### Overview of lattice parameter a and formation energy for crystals of space group I4/mcm that contain copper

I've put the lattice parameter a and formation energy of 6 crystals of space group I4/mcm that contain copper into the table below. The figures come from SevenNet-0 calculations run in SevenNet. Just to be clear, the mean atomic masses are not computed results but are simply derived from the formulae.

```json
[
  {"crystal": "ZnCuF4", "a (Å)": 5.144, "mean atomic mass (u)": 34.15, "formation energy (eV/atom)": -1.80},
  {"crystal": "Al2Cu", "a (Å)": 6.081, "mean atomic mass (u)": 39.17, "formation energy (eV/atom)": -0.17},
  {"crystal": "CdCuF4", "a (Å)": 5.451, "mean atomic mass (u)": 41.99, "formation energy (eV/atom)": -1.84},
  {"crystal": "In2Cu", "a (Å)": 6.686, "mean atomic mass (u)": 97.73, "formation energy (eV/atom)": 0.00},
  {"crystal": "CuIr2", "a (Å)": 6.181, "mean atomic mass (u)": 149.33, "formation energy (eV/atom)": 0.33},
  {"crystal": "CuAu2", "a (Å)": 6.233, "mean atomic mass (u)": 152.50, "formation energy (eV/atom)": 0.01}
]
```

In2Cu has the largest lattice parameter a in the table, at 6.686 Å, and ZnCuF4 the smallest, at 5.144 Å. Broadly, the larger the lattice parameter a, the higher the mean atomic mass, though the rule is not strict. Al2Cu has a larger lattice parameter a than CdCuF4 (6.081 Å against 5.451 Å), but its mean atomic mass, 39.17 u, is lower than that of CdCuF4, 41.99 u.